Using MACE 0.3.16 with MACE-MPA-0, we obtained the minimum optical phonon frequency and bulk modulus of 12 crystals that contain platinum, listed in the table below.

| crystal | structure | min. optical phonon at Γ (cm⁻¹) | bulk modulus (GPa) |
|---|---|---|---|
| Zn3Pt3Si2 | Pmmm | -48.0 | 159.8 |
| ZrPt7Si8 | Pm | 31.5 | 171.9 |
| AlIn5Pt3 | P3m1 | 38.8 | 84.9 |
| Fe2Co3Pt3 | Fmmm | 48.0 | 215.9 |
| Co2NiPtSi8 | C2/m | 62.8 | 163.9 |
| Ni3PtGe4 | P2_1/m | 62.9 | 122.8 |
| Al5CoPt | Cm | 64.4 | 118.4 |
| Pd2PtIrSi4 | Pm | 65.3 | 168.2 |
| NiPtRu2Si4 | Pm | 97.2 | 188.2 |
| Al4Ni3Pt | Pm | 97.2 | 158.5 |
| PtAs2 | Pa-3 | 98.9 | 141.4 |
| NbPtSi | half-Heusler | 183.0 | 184.4 |

- The minimum optical phonon frequency spans from -48.0 cm⁻¹ for Zn3Pt3Si2 to 183.0 cm⁻¹ for NbPtSi.
- In these data, the minimum optical phonon frequency does not follow the bulk modulus in any clear way.
- Zn3Pt3Si2 and Al4Ni3Pt have nearly the same bulk modulus, 159.8 GPa and 158.5 GPa, but clearly different minimum optical phonon frequencies, -48.0 cm⁻¹ and 97.2 cm⁻¹.

Negative entries in the phonon table stand for imaginary frequencies. Where they appear, the structure is not stable in this form.